# Calculated mean nearest-neighbour distance and density for crystals that contain nitrogen

The table below lists the mean nearest-neighbour distance and density of 8 crystals that contain nitrogen, calculated with PBEsol in GPAW. The mean atomic mass is obtained from the formula of each compound and is therefore not an outcome of the calculations.

| crystal | mean atomic mass (u) | mean nearest-neighbour distance (Å) | density (g/cm³) |
|---|---|---|---|
| MoPN3 (Amm2) | 33.79 | 1.71 | 4.2 |
| Al3AsN2 (P3m1) | 30.65 | 1.99 | 3.7 |
| Ti4Ta4CN7 (Amm2) | 64.08 | 2.12 | 10.6 |
| TiMo3C3N (P3m1) | 48.22 | 2.15 | 7.9 |
| HfW5N6 (P-6m2) | 98.48 | 2.15 | 16.0 |
| Zr2TiN3 (P2_1/m) | 45.39 | 2.18 | 6.9 |
| HfMoSiN (R3m) | 79.13 | 2.27 | 9.6 |
| In2SbN (P4/mmm) | 91.35 | 2.73 | 7.2 |

- The highest density in the table belongs to HfW5N6 (16.0 g/cm³), whereas the lowest density is found for Al3AsN2 (3.7 g/cm³).
- The mean atomic mass and the density show a broad tendency to go together. Crystals with a higher mean atomic mass mostly also have a higher density.
- A counterexample is provided by In2SbN and Ti4Ta4CN7. The former has the higher mean atomic mass, 91.35 u as opposed to 64.08 u, but the lower density, 7.2 g/cm³ as opposed to 10.6 g/cm³.
- Since density is mean atomic mass over volume per atom, heavier atoms can be outweighed by a larger volume per atom. This is the case for In2SbN, whose volume per atom of 21.0 Å³ exceeds the 10.0 Å³ of Ti4Ta4CN7, making In2SbN the less dense of the two.